With r2SCAN+rVV10+SOC in the unnamed code, the mean nearest-neighbour distance and density were calculated for 10 crystals that contain arsenic. The table collects the results. Unlike the other columns, the mean atomic mass was not calculated but taken from the formula.

| crystal | mean nearest-neighbour distance (Å) | mean atomic mass (u) | density (g/cm³) |
|---|---|---|---|
| CdPbAs2 (I-42d) | 2.6574 | 117.36 | 6.63 |
| In3As2N (Cmc2_1) | 2.3272 | 84.72 | 6.12 |
| MgBePb2As4 (I-4) | 2.4184 | 93.43 | 6.04 |
| TlAsF6 (R-3) | 1.8884 | 49.16 | 5.67 |
| InAs (wurtzite) | 2.6305 | 94.87 | 5.61 |
| GaInAs2 (P-4m2) | 2.5068 | 83.60 | 5.51 |
| MgBeGe2As4 (I-4) | 2.3596 | 59.78 | 4.52 |
| CsAsF6 (R-3) | 1.9062 | 40.23 | 4.16 |
| RbAsF6 (R-3) | 1.8859 | 34.30 | 3.98 |
| MgBeSi2As4 (I-4) | 2.3473 | 48.65 | 3.85 |

The largest mean nearest-neighbour distance in the table belongs to CdPbAs2, at 2.6574 Å, and the smallest to RbAsF6, at 1.8859 Å. A larger mean nearest-neighbour distance usually goes with a higher mean atomic mass in this table, with some exceptions. Not every pair follows this. MgBeGe2As4 has a larger mean nearest-neighbour distance than In3As2N, 2.3596 Å against 2.3272 Å, yet its mean atomic mass is lower: 59.78 u against 84.72 u. In3As2N and MgBeSi2As4 have nearly the same mean nearest-neighbour distance (2.3272 Å and 2.3473 Å) but clearly different mean atomic mass: 84.72 u against 48.65 u.